Calculated density of states near the Fermi level, Fermi velocity and volume per atom for crystals that contain ruthenium

The table lists density of states near the Fermi level, Fermi velocity and volume per atom for 12 crystals that contain ruthenium. All values were calculated with LDA in Quantum ESPRESSO 7.5.

| crystal | DOS within 0.2 eV of the Fermi level (states/eV per atom) | mean Fermi velocity (×10⁵ m/s) | volume per atom (Å³) |
|---|---|---|---|
| Ru2SiGe (Heusler) | 0.2 | 9.0 | 12.661 |
| IrRu (P-3m1) | 0.8 | 5.5 | 13.481 |
| AlCo2Ru (Heusler) | 1.0 | 2.2 | 11.647 |
| RuSi2 (fluorite) | 0.7 | 5.8 | 14.607 |
| Ti2RuMo (P4/mmm) | 0.8 | 4.9 | 14.331 |
| RuSe2 (CdI2 type) | 1.2 | 3.1 | 18.249 |
| CuRu (CsCl type) | 1.1 | 4.1 | 12.068 |
| LiGa2Ru (Heusler) | 0.4 | 7.3 | 12.947 |
| TaRu3 (Cu3Au type) | 1.1 | 5.1 | 14.023 |
| CuRu (WC type) | 1.2 | 3.9 | 12.301 |
| Ti2AlRu (P4/mmm) | 0.9 | 2.3 | 14.497 |
| Al2Ru (antifluorite) | 0.4 | 7.8 | 15.995 |

Of all entries, RuSe2 shows the largest volume per atom (18.249 Å³) and AlCo2Ru the smallest (11.647 Å³). In this table, Fermi velocity and volume per atom show no clear relation.